The following table summarises volume per atom, density and density of states near the Fermi level for 7 crystals of three elements. The values were computed in VASP 6.6.1 at the optB86b-vdW level. Mean atomic masses were determined from the formulae and are not outputs of the calculations.

```
crystal,volume per atom (Å³),density (g/cm³),mean atomic mass (u),DOS within 0.2 eV of the Fermi level (states/eV per atom)
Pt3TeSe5 (P3m1),21.2,9.628,123.1,0.30
Ga2InAu2 (P6_3/mmc),20.4,10.529,129.6,0.35
Al2CuRh3 (P4/mmm),13.2,8.968,71.0,0.51
Zr2FeNi3 (R-3m),13.7,8.363,69.1,1.13
VCrNi8 (P4/m),10.8,8.836,57.2,1.33
CoAuSn8 (C222),23.9,8.392,120.6,0.44
CoPtW2 (Pmm2),14.3,18.109,155.4,0.59
```

- A larger volume per atom mostly goes with a lower density of states near the Fermi level.
- The tendency does not hold for Zr2FeNi3 compared with Al2CuRh3. With volume per atom values of 13.7 Å³ and 13.2 Å³, their densities of states near the Fermi level are 1.13 states/eV per atom and 0.51 states/eV per atom, so the density of states near the Fermi level of Zr2FeNi3 is higher.
- The largest volume per atom in the table is found for CoAuSn8 (23.9 Å³), the smallest for VCrNi8 (10.8 Å³).